Calculated formation energy, density and minimum direct gap of crystals of three elements

The table lists the formation energy, density and minimum direct gap of 12 crystals of three elements. All values were calculated with PBEsol in the unnamed plane-wave code.

| crystal | formation energy (eV/atom) | density (g/cm³) | minimum direct gap (eV) |
|---|---|---|---|
| InB2N3 (C2/m) | −0.4012 | 4.2 | 0.1 |
| Cd2TeSe (R3m) | −0.4576 | 5.8 | 0.2 |
| In4AsP3 (P3m1) | −0.1947 | 5.0 | 0.3 |
| Tl3AsSe3 (R3m) | −0.2620 | 7.9 | 0.3 |
| LiCuS (half-Heusler) | −0.7566 | 4.1 | 0.9 |
| Sc2Pb2Te5 (Cm) | −0.7613 | 6.7 | 1.0 |
| Zr4GeO10 (Immm) | −2.9609 | 6.3 | 1.3 |
| Ga5AsP4 (Cm) | −0.3870 | 4.4 | 1.5 |
| Hf2TiO6 (Immm) | −3.2629 | 9.1 | 1.7 |
| Cd2SiO4 (I4/mmm) | −1.6568 | 7.2 | 2.0 |
| LiNbO3 (C2/c) | −2.5875 | 4.1 | 3.7 |
| SiGeO4 (P-3m1) | −2.1484 | 2.4 | 3.8 |

The formation energy ranges from −3.2629 eV/atom for Hf2TiO6 to −0.1947 eV/atom for In4AsP3. Where the minimum direct gap is larger, the formation energy is usually lower. Ga5AsP4 runs against this tendency when compared with LiCuS. Its minimum direct gap is larger, with 1.5 eV as opposed to 0.9 eV. Its formation energy, however, is higher, with −0.3870 eV/atom as opposed to −0.7566 eV/atom. The 5 crystals that contain oxygen have a mean formation energy of −2.5233 eV/atom. The remaining crystals average −0.4601 eV/atom.